# Computed ionisation energy, electron affinity and band gap, single layers

Listed below are 6 single layers with their ionisation energy, electron affinity and band gap. All values were calculated with SCAN, using VASP 6.6.1. Geometries come from an earlier relaxation with LDA.

| crystal | ionisation energy (eV) | electron affinity (eV) | band gap (eV) |
|---|---|---|---|
| WMoSeS3 | 5.812 | 3.906 | 1.91 |
| WMoS4 | 6.014 | 4.035 | 1.98 |
| WMoSe3S | 5.499 | 3.666 | 1.83 |
| W2SeS3 | 5.680 | 3.678 | 2.00 |
| WMo3Se2S6 | 5.879 | 3.955 | 1.92 |
| Mo2SeS3 | 5.938 | 4.005 | 1.93 |

Every crystal holds the same rank in ionisation energy as in electron affinity. WMoS4 has the largest electron affinity in the table, at 4.035 eV, and WMoSe3S the smallest, at 3.666 eV.